Crystals that contain lead: calculated density and volume per atom

We used Quantum ESPRESSO 7.5 with rev-vdW-DF2 to calculate the density and volume per atom of 13 crystals that contain lead, and the table summarizes what came out. The mean atomic mass needs no calculation, as it follows from the formula alone.

```
crystal            density (g/cm³)  mean atomic mass (u)  volume per atom (Å³)
Pb8Se5S3 (Pm)                7.881                   134                  28.3
GePbI2F2 (R-3m)              6.149                    95                  25.7
ZnPbO2 (P4mm)                7.715                    76                  16.4
PbP (P-3m1)                  8.092                   119                  24.4
SiPb2C (P-6m2)               6.835                   114                  27.6
SnPb4SeS4 (R3m)              7.191                   115                  26.7
SnPbTe2 (Amm2)               7.328                   145                  32.9
SiPb6C3 (R3m)                9.642                   131                  22.5
ZnPb2O3 (P4/nmm)             7.795                    88                  18.7
BePbS2 (P3m1)                5.416                    70                  21.5
Li2MgPb (Heusler)            5.209                    61                  19.6
PbS (Cmcm)                   7.627                   120                  26.0
Ag2PbBiI (P3m1)              8.084                   152                  31.2
```

On the whole, crystals with a higher mean atomic mass also tend to have a larger volume per atom, although the trend is not without exceptions. SiPb6C3 and SiPb2C run against this tendency. Although the mean atomic mass of SiPb6C3 is higher, 131 u as against 114 u, its volume per atom (22.5 Å³) is smaller than that of SiPb2C (27.6 Å³). Of all the crystals listed, SnPbTe2 has the largest volume per atom (32.9 Å³) and ZnPbO2 the smallest (16.4 Å³).